**Results for crystals of space group P3m1 that contain arsenic: density and lattice parameter a**

Each row of the table is one of 6 crystals of space group P3m1 that contain arsenic, with its density and lattice parameter a as obtained from optB86b-vdW calculations in VASP 6.6.1.

```
crystal      density (g/cm³)  a (Å)
WAsBr                   9.32  3.215
TaWMoAs3               11.42  3.357
B3BiAs2                 6.74  3.563
Ga3AlAs4                4.79  4.023
AlIn2As3                4.94  4.237
Ga2In4Sb5As             5.49  4.486
```

- The two ends of the lattice parameter a column are Ga2In4Sb5As, whose value of 4.486 Å is the largest, and WAsBr, whose value of 3.215 Å is the smallest.
- Across most of the table, the crystals with a higher density are the ones with a smaller lattice parameter a.
- One exception is Ga2In4Sb5As compared with Ga3AlAs4: its density is higher, 5.49 g/cm³ against 4.79 g/cm³, but its lattice parameter a of 4.486 Å is larger than the 4.023 Å of Ga3AlAs4.